Computed band gap, electron affinity and ionisation energy for films that contain aluminium

The table lists band gap, electron affinity and ionisation energy for 16 films that contain aluminium, calculated with LDA in VASP 6.6.1. All structures were relaxed with r2SCAN before these calculations.

```
crystal,crystal structure,film,band gap (eV),electron affinity (eV),ionisation energy (eV)
Sc2AlN3(001),I4/mmm,6.5 Å,0.6,2.7,3.29
ScAlN2(110),P4/mmm,15.0 Å,1.0,2.9,3.93
Al4SbAsP2(11-20),R3m,4.1 Å,1.9,3.9,5.84
Al4As3P(010),Cm,7.9 Å,1.7,4.0,5.77
Al3InBAs5(11-20),R3m,3.9 Å,1.5,4.1,5.52
AlGa2As3(010),Cmc2_1,10.4 Å,1.1,4.1,5.23
AlInAs2(100),Pmn2_1,8.3 Å,1.2,4.2,5.39
AlGa2Sb2As(11-20),P3m1,8.5 Å,0.7,4.2,4.98
Al2Ga3InSb6(010),Cm,13.1 Å,0.6,4.2,4.80
Al3BiSbAs(11-20),P3m1,8.6 Å,0.7,4.3,4.97
AlGa4As5(11-20),R3m,8.1 Å,1.0,4.3,5.24
Al2GaAs3(11-20),P3m1,8.0 Å,1.1,4.4,5.43
Al4GaSb5(010),Imm2,10.9 Å,0.5,4.4,4.96
TaAlO4(110),I4_1md,4.6 Å,3.8,4.5,8.27
Al4GeO8(001),C2/m,22.7 Å,2.2,4.7,6.88
Al2SbP(11-20),P3m1,6.1 Å,0.5,4.8,5.31
```

In most pairs of crystals, the one with the larger band gap also has the higher ionisation energy. The tendency does not hold for ScAlN2(110) and Al2SbP(11-20). Despite a larger band gap (1.0 eV against 0.5 eV), ScAlN2(110) has a lower ionisation energy, 3.93 eV against 5.31 eV.